Calculated band gap, ionisation energy and electron affinity for films with (100) faces

We calculated the band gap, ionisation energy and electron affinity of 7 films with (100) faces with RPBE, using SIESTA 5.4.2, and collected the results in the table below. The crystal structures had been relaxed with PBE before these calculations.

| crystal | crystal structure | film | band gap (eV) | ionisation energy (eV) | electron affinity (eV) |
|---|---|---|---|---|---|
| SiO2(100) | C222_1 | 8.8 Å | 2.625 | 7.02 | 4.392 |
| Ga2O3(100) | C2/m | 6.1 Å | 2.111 | 6.89 | 4.779 |
| AlGa4P5(100) | I-4m2 | 3.9 Å | 2.059 | 5.47 | 3.410 |
| AlGaS3(100) | C2/m | 22.7 Å | 1.413 | 5.84 | 4.426 |
| Ga2InAs3(100) | I-4m2 | 4.2 Å | 1.364 | 4.89 | 3.529 |
| KMgAs(100) | P4/nmm | 11.4 Å | 0.960 | 3.23 | 2.270 |
| Ge5C(100) | Imm2 | 3.8 Å | 0.748 | 4.59 | 3.843 |

Across the table, the electron affinity and the ionisation energy mostly increased together. One deviation concerned Ge5C(100) and AlGa4P5(100). Although Ge5C(100) had the larger electron affinity, with 3.843 eV against 3.410 eV, its ionisation energy (4.59 eV) was lower than that of AlGa4P5(100) (5.47 eV).